We have now calculated the defect formation energy, maximum shift of a host atom and density of states near the Fermi level for 11 lithium interstitials, using r2SCAN in VASP, and the results are collected in the table.

| crystal | crystal structure | defect | defect formation energy (eV) | max. shift of a host atom (Å) | DOS within 0.4 eV of the Fermi level (states/eV per atom) |
|---|---|---|---|---|---|
| IrWO5 | Amm2 | Li interstitial, cell of 29 atoms | -2.41 | 1.1 | 0.264 |
| AgSbTe2 | R-3m | Li interstitial, cell of 29 atoms | -0.71 | 0.2 | 0.206 |
| Ba2CuHgO4 | P4/mmm | Li interstitial, cell of 33 atoms | -0.42 | 1.5 | 0.190 |
| Si4GeSn2C5 | Pm | Li interstitial, cell of 25 atoms | -0.21 | 0.2 | 0.102 |
| GaInSb2 | R3m | Li interstitial, cell of 29 atoms | -0.12 | 0.1 | 0.173 |
| TaMo2Si2C5 | P3m1 | Li interstitial, cell of 41 atoms | 0.00 | 0.7 | 0.442 |
| ScAs | rock salt | Li interstitial, cell of 33 atoms | 0.58 | 0.2 | 0.138 |
| Si5C3 | P3m1 | Li interstitial, cell of 33 atoms | 0.62 | 0.5 | 0.122 |
| Ga6PN5 | P3m1 | Li interstitial, cell of 37 atoms | 1.31 | 0.1 | 0.087 |
| YSc5N6 | P-3m1 | Li interstitial, cell of 37 atoms | 2.32 | 0.2 | 0.071 |
| ScN | rock salt | Li interstitial, cell of 33 atoms | 2.61 | 0.2 | 0.073 |

On the whole, the density of states near the Fermi level goes down as the defect formation energy goes up, although some crystals may not fit the trend. The trend does not hold for the Li interstitial in TaMo2Si2C5 compared with the Li interstitial in Ba2CuHgO4. With 0.00 eV against -0.42 eV, the Li interstitial in TaMo2Si2C5 has the higher defect formation energy, but its density of states near the Fermi level of 0.442 states/eV per atom is higher than that of the Li interstitial in Ba2CuHgO4, which is 0.190 states/eV per atom. The Li interstitial in TaMo2Si2C5 comes out on top for density of states near the Fermi level with 0.442 states/eV per atom, while the Li interstitial in YSc5N6 sits at the bottom with 0.071 states/eV per atom. If we take only the 3 crystals that contain nitrogen, their mean density of states near the Fermi level is 0.077 states/eV per atom, while the rest of the table averages 0.205 states/eV per atom.